# Results for crystals of space group Pmn2_1: bulk modulus, Poisson's ratio and Debye temperature

Listed below are 12 crystals of space group Pmn2_1 together with their bulk modulus, Poisson's ratio and Debye temperature, as obtained from calculations with PET-OMAD-S in UPET 0.3.1. The column for mean atomic mass requires no calculation, since it is determined by the chemical formula.

| crystal | bulk modulus (GPa) | mean atomic mass (u) | Poisson's ratio | elastic Debye temperature (K) |
|---|---|---|---|---|
| CuAg2Pb | 74.9 | 121.62 | 0.3638 | 181.3 |
| InPd2Bi | 105.4 | 134.16 | 0.3756 | 197.4 |
| GaInTeS | 28.8 | 86.05 | 0.2358 | 203.2 |
| Ge7C | 77.7 | 65.05 | 0.2663 | 343.4 |
| TiPdSi2 | 157.2 | 52.61 | 0.3563 | 393.6 |
| NbWC | 263.1 | 96.25 | 0.2902 | 456.1 |
| WMoC | 304.6 | 97.27 | 0.3060 | 463.1 |
| InHO2 | 129.8 | 36.96 | 0.2794 | 508.7 |
| Al2PN | 117.2 | 24.74 | 0.2996 | 597.2 |
| GaAlN2 | 189.3 | 31.18 | 0.2626 | 708.1 |
| GaHO2 | 154.4 | 25.68 | 0.2306 | 717.0 |
| AlHO2 | 172.6 | 15.00 | 0.1592 | 1119.6 |

The Poisson's ratio and the mean atomic mass show a broad tendency to go together. Crystals with a higher Poisson's ratio mostly also have a higher mean atomic mass. The trend does not hold for all pairs. The Poisson's ratio of Al2PN is higher than that of GaInTeS (0.2996 against 0.2358), but its mean atomic mass is lower (24.74 u against 86.05 u). The Poisson's ratio increases monotonically in the series AlHO2 0.1592, GaHO2 0.2306, InHO2 0.2794, where only one element changes, moving down a group. A comparison of group means shows that the 3 crystals that contain hydrogen average 0.2231 in Poisson's ratio, and the others 0.3062.